# Point defects in crystals that contain tellurium and their density of states near the Fermi level, outward shift of the neighbours and maximum shift of a host atom

I ran rVV10 calculations in the unnamed plane-wave code for 15 point defects in crystals that contain tellurium. The table gives their density of states near the Fermi level, outward shift of the neighbours and maximum shift of a host atom.

| crystal | crystal structure | defect | DOS within 0.4 eV of the Fermi level (states/eV per atom) | mean outward shift of neighbours (Å) | max. shift of a host atom (Å) |
|---|---|---|---|---|---|
| P8TeSe3 | P3m1 | P vacancy (site 5 of 8), cell of 47 atoms | 0.31 | 0.27 | 0.68 |
| FeTe | P4/nmm | Fe vacancy, cell of 31 atoms | 0.76 | −0.04 | 0.12 |
| Ga2GeSb2Te7 | P3m1 | Te-on-Sb antisite (site 2 of 2), cell of 36 atoms | 0.44 | 0.02 | 0.07 |
| WMo3Te6Se2 | – | W-on-Te antisite (site 3 of 6), sheet, cell of 24 atoms | 0.38 | −0.03 | 0.45 |
| GaAuSb2Te5 | P3m1 | Te vacancy (site 4 of 5), cell of 35 atoms | 0.48 | −0.07 | 0.29 |
| Mo4Te5Se3 | Pm | Mo-on-Se antisite (site 1 of 3), cell of 24 atoms | 0.41 | −0.01 | 0.27 |
| GaGe3BiTe6 | Cm | Te vacancy (site 1 of 6), cell of 32 atoms | 0.35 | 0.30 | 0.32 |
| ZrTe2 | CdI2 type | Zr vacancy, cell of 26 atoms | 0.34 | −0.06 | 0.99 |
| Pt5Te2Se8 | P3m1 | Se vacancy (site 8 of 8), cell of 44 atoms | 0.36 | 0.01 | 0.14 |
| Zr3TiTe7Se | P3m1 | Ti-on-Te antisite (site 2 of 7), cell of 36 atoms | 0.67 | −0.08 | 0.14 |
| TiReMo2Te8 | Pmm2 | Te vacancy (next to 2 Mo and 1 Re), cell of 23 atoms | 0.63 | 0.04 | 0.15 |
| GaGe2SbTe5 | P3m1 | Sb-on-Ge antisite (site 1 of 2), cell of 36 atoms | 0.36 | 0.07 | 0.16 |
| Sn3Te4 | R-3m | Te-on-Sn antisite (site 2 of 2), cell of 28 atoms | 0.51 | −0.01 | 0.07 |
| ReMo3Te8 | Pmm2 | Mo vacancy (site 3 of 3), cell of 23 atoms | 0.57 | −0.07 | 0.15 |
| WMoTe4 | P2_1/m | Mo-on-Te antisite (site 1 of 4), cell of 24 atoms | 0.40 | −0.17 | 0.47 |

The density of states near the Fermi level ranges from 0.31 states/eV per atom for the P vacancy in P8TeSe3 to 0.76 states/eV per atom for the Fe vacancy in FeTe. Maximum shift of a host atom and density of states near the Fermi level mostly move in opposite directions. Where the maximum shift of a host atom is larger, the density of states near the Fermi level is usually lower. Compare the Te vacancy in GaAuSb2Te5 with the Se vacancy in Pt5Te2Se8. The Te vacancy in GaAuSb2Te5 has the larger maximum shift of a host atom of the two, 0.29 Å against 0.14 Å. Its density of states near the Fermi level is still higher, 0.48 states/eV per atom against 0.36 states/eV per atom.